Calculated minimum direct gaps for a set of crystals of space group P3m1

The following table summarizes calculated minimum direct gaps for 12 crystals of space group P3m1. The calculations employed LDA as implemented in Elk. All calculations were performed on structures previously relaxed at the PBE level. Values of the mean atomic mass follow from the formula of each crystal and are not calculation results.

| crystal | minimum direct gap (eV) | mean atomic mass (u) |
|---|---|---|
| MgZn2O3 | 1.174 | 33.84 |
| MgCdO2 | 0.719 | 42.18 |
| B2SbAs | 0.984 | 54.58 |
| Mg2Zn2SeS3 | 1.532 | 44.32 |
| LaLuO3 | 4.246 | 72.38 |
| Ga2AsP | 0.517 | 61.34 |
| LaYO3 | 4.295 | 55.16 |
| AlGa5P6 | 1.413 | 46.79 |
| MgCdS2 | 1.646 | 50.21 |
| LaYS3 | 2.115 | 64.80 |
| MgCdTe2 | 1.010 | 97.98 |
| LaScO3 | 3.553 | 46.37 |

For the crystals listed, the minimum direct gap shows no evident dependence on the mean atomic mass. The comparison of B2SbAs with LaYO3 is instructive: the mean atomic mass is practically equal (54.58 u versus 55.16 u), while the minimum direct gap differs clearly (0.984 eV versus 4.295 eV). The mean minimum direct gap is 3.552 eV for the 4 crystals that contain lanthanum and 1.124 eV for all others.